## Calculated substitution energy and distance to the site's neighbours of point defects in crystals that contain silicon

This page gives calculated substitution energy and distance to the site's neighbours for 12 point defects in crystals that contain silicon. The calculations were done in SevenNet 0.13.0 at the SevenNet-0 level.

| crystal | crystal structure | defect | substitution energy (eV) | mean distance to neighbours (Å) |
|---|---|---|---|---|
| BaPdSiGe2 | I4mm | As-doped, cell of 25 atoms | -0.158 | 2.6577 |
| LaFeSi | P4/nmm | Mn-doped, cell of 24 atoms | 0.361 | 2.3727 |
| PdSi | P2_13 | As-doped, cell of 32 atoms | 0.535 | 2.8972 |
| Si | C2/m | As-doped, cell of 32 atoms | -0.150 | 2.4291 |
| TiSiO4 | C2 | Zr-doped, cell of 36 atoms | -0.040 | 1.9746 |
| Si2Ge3Sn | P3m1 | Ga-doped, cell of 24 atoms | -0.388 | 2.4537 |
| MoSiGe | I4mm | As-doped, cell of 27 atoms | 0.204 | 2.7032 |
| WMoSi2Ge2 | Cmmm | Sb-doped, cell of 36 atoms | 1.093 | 2.7593 |
| UOs2Si2 | I4/mmm | Bi-doped, cell of 40 atoms | 2.950 | 2.7069 |
| TiSi | Pnma | Sb-doped, cell of 32 atoms | 3.484 | 2.7839 |
| Si3C | P3m1 | B-doped, cell of 36 atoms | -0.960 | 1.6540 |
| BaSrSi4 | P2/m | Al-doped, cell of 24 atoms | -0.087 | 2.4660 |

The distance to the site's neighbours ranges from 1.6540 Å for B-doped Si3C up to 2.8972 Å for As-doped PdSi. There is a rough trend that the distance to the site's neighbours is larger where the substitution energy is higher. Mn-doped LaFeSi and As-doped BaPdSiGe2 go the other way. Although the substitution energy of Mn-doped LaFeSi (0.361 eV) is higher than that of As-doped BaPdSiGe2 (-0.158 eV), the distance to the site's neighbours of Mn-doped LaFeSi (2.3727 Å) is smaller than that of As-doped BaPdSiGe2 (2.6577 Å). For the defect energies, atoms are exchanged with the pure elements, and the defects carry no charge.